A table of crystals that contain barium with their effective hole mass and static permittivity

Here are 8 crystals that contain barium together with their effective hole mass and static permittivity. These values are calculated, not measured: the method is PBEsol, and the program is Quantum ESPRESSO.

```
crystal                    hole mass (mₑ)  static relative permittivity
Ba2ScNbO6 (Amm2)                     1.63                            33
BaCaF4 (R-3m)                        3.57                            12
BaCuSeF (P4/nmm)                     0.65                            14
BaH2 (Pnma)                          1.08                            11
BaMg2P2 (P-3m1)                      0.33                            16
Ba2BrClF2 (P4mm)                     1.24                             9
Ba2PbO4 (Pbam)                       1.72                            18
BaLiH3 (cubic perovskite)            0.30                            14
```

The effective hole mass and the static permittivity do not seem to follow each other here in any clear way. The effective hole mass ranges from 0.30 mₑ for BaLiH3 up to 3.57 mₑ for BaCaF4.

Some of the crystals in this list exist only on paper. Calculations of this kind do not settle whether all of them can be made.